Mean nearest-neighbour distances for crystals of space group Cmcm

The table lists the mean nearest-neighbour distances of 13 crystals of space group Cmcm, calculated with PBEsol in GPAW 26.7.0. The column of mean atomic mass comes from the chemical formula alone.

| crystal | mean nearest-neighbour distance (Å) | mean atomic mass (u) |
|---|---|---|
| NaBF4 | 1.5586 | 18.3 |
| Al2SiO5 | 1.7904 | 20.3 |
| CaSO4 | 1.6315 | 22.7 |
| ScSi | 2.5842 | 36.5 |
| Si3Ge | 2.3631 | 39.2 |
| Al6Re | 2.5735 | 49.7 |
| PbZrO3 | 2.1785 | 69.3 |
| K2AuP | 2.8384 | 76.5 |
| HfTiCu2Ge2 | 2.5539 | 83.1 |
| AgBiSCl2 | 2.6236 | 84.0 |
| VBiSe4 | 2.3476 | 96.0 |
| Pd | 2.6424 | 106.4 |
| Ni2AuSn | 2.5878 | 108.3 |

A larger mean nearest-neighbour distance mostly goes with a higher mean atomic mass in this table. Compare ScSi and VBiSe4: mean nearest-neighbour distance 2.5842 Å against 2.3476 Å, mean atomic mass 36.5 u against 96.0 u. Despite the larger mean nearest-neighbour distance, ScSi has the lower mean atomic mass. K2AuP has the largest mean nearest-neighbour distance in the table (2.8384 Å), and NaBF4 has the smallest mean nearest-neighbour distance (1.5586 Å). ScSi (2.5842 Å) and HfTiCu2Ge2 (2.5539 Å) match in mean nearest-neighbour distance. Their mean atomic mass differs: 36.5 u for ScSi, 83.1 u for HfTiCu2Ge2.